Here are 6 point defects in crystals that contain copper. The distance to the site's neighbours and change in volume per atom in each row come from PET-MAD-S 1.6 calculations run in UPET.

| crystal | crystal structure | defect | mean distance to neighbours (Å) | change in volume (%) |
|---|---|---|---|---|
| CuAu3 | Cmmm | 12.5% Pt | 2.8656 | 0.7 |
| ZrTiCu2 | Cm | 16.7% Ag | 2.7448 | 0.0 |
| Cu2GePbS4 | I-4 | 25% Pt, −1.2% biaxial strain in the (001) plane | 2.5371 | −0.8 |
| Cu2SeS | P3m1 | 11.1% Sb | 2.5196 | 0.4 |
| GaCuSiSe4 | I-4 | Zn-doped, cell of 35 atoms | 2.4463 | −0.1 |
| CuHg3S4 | Pmm2 | 8.33% Ga | 2.3157 | −1.3 |

The distance to the site's neighbours ranges from 2.3157 Å for CuHg3S4 with 8.33% Ga up to 2.8656 Å for CuAu3 with 12.5% Pt. Crystals with a larger distance to the site's neighbours mostly have a larger change in volume per atom too. Compare ZrTiCu2 with 16.7% Ag and Cu2SeS with 11.1% Sb. The distance to the site's neighbours of ZrTiCu2 with 16.7% Ag is larger, 2.7448 Å against 2.5196 Å, but its change in volume per atom is smaller: 0.0 % against 0.4 %. Mean distance to the site's neighbours: 2.4575 Å for the 3 crystals that contain sulfur, 2.6856 Å for all others.